For 12 point defects in crystals that contain tellurium, the change in volume per atom and distance to the site's neighbours were calculated with LDA. The program used was CP2K 2026.2. The table below shows the results.

| crystal | crystal structure | defect | change in volume (%) | mean distance to neighbours (Å) |
|---|---|---|---|---|
| Sb2Te3 | R-3m | 8.33% Bi, +3% biaxial strain in the (0001) plane | -0.5 | 3.0635 |
| MgAg2SnTe4 | I-42m | Zn-doped, cell of 40 atoms | -1.0 | 2.6537 |
| Bi2Te2S | R-3m | Sb-doped, cell of 35 atoms | -0.8 | 2.9678 |
| Ge2As2Te5 | P-3m1 | 25% Si | -1.7 | 2.8609 |
| SnTe | rock salt | Cl-doped, cell of 32 atoms | -0.5 | 3.1126 |
| CdHg4Te5 | I-4m2 | 25% In | 3.1 | 2.8548 |
| GaAgTe2 | I-42d | Hg-doped, cell of 32 atoms | 0.9 | 2.7719 |
| CdTe | wurtzite | Sn-doped, cell of 36 atoms | 1.5 | 3.0056 |
| VMo3Te6S2 | Pmm2 | 8.33% Bi | 0.4 | 2.8441 |
| Mo4Te5Se3 | Pm | 12.5% In | 2.0 | 2.8819 |
| SnPb2TeSe2 | C2/m | Ga-doped, cell of 30 atoms | -0.8 | 2.9398 |
| HgTe | zinc blende | Bi-doped, cell of 32 atoms | 0.1 | 2.7759 |

The distance to the site's neighbours is largest for Cl-doped SnTe, at 3.1126 Å, and smallest for Zn-doped MgAg2SnTe4, at 2.6537 Å. For these crystals, the change in volume per atom and the distance to the site's neighbours are not related in any obvious way.